Using SevenNet with SevenNet-l3i5, I calculated the distance to the site's neighbours and change in volume per atom of 9 point defects in crystals that contain oxygen, and these are the values.

| crystal | crystal structure | defect | mean distance to neighbours (Å) | change in volume (%) |
|---|---|---|---|---|
| MgO2 | Pa-3 | 6.25% B | 1.30 | 3.4 |
| Ca4Bi2O | I4/mmm | 25% Te | 3.32 | 0.0 |
| Al6O | R-3m | 25% Cl | 2.41 | −1.0 |
| IrO2 | rutile | 12.5% Sb | 2.03 | 1.9 |
| AlIn3O6 | R3 | 16.7% Ge | 2.18 | −1.2 |
| WO3 | P6/mmm | 16.7% Ta | 1.98 | 1.3 |
| LiV2O5 | Pnma | W-doped, cell of 32 atoms | 1.85 | 1.9 |
| Ta2O5 | Pmmn | 5% C | 2.09 | 1.1 |
| SiO2 | I-4m2 | 20% Ag | 2.03 | 15.1 |

Crystals with a larger change in volume per atom mostly have a smaller distance to the site's neighbours. An exception to this tendency: SiO2 with 20% Ag has a change in volume per atom of 15.1 %, above the 1.9 % of W-doped LiV2O5, but its distance to the site's neighbours (2.03 Å) is larger than that of W-doped LiV2O5 (1.85 Å). Ca4Bi2O with 25% Te and AlIn3O6 with 16.7% Ge are a further exception: Ca4Bi2O with 25% Te has the larger change in volume per atom (0.0 % against −1.2 %), yet its distance to the site's neighbours is larger than that of AlIn3O6 with 16.7% Ge (3.32 Å against 2.18 Å). At the top of the range in change in volume per atom is SiO2 with 20% Ag with 15.1 %, at the bottom AlIn3O6 with 16.7% Ge with −1.2 %.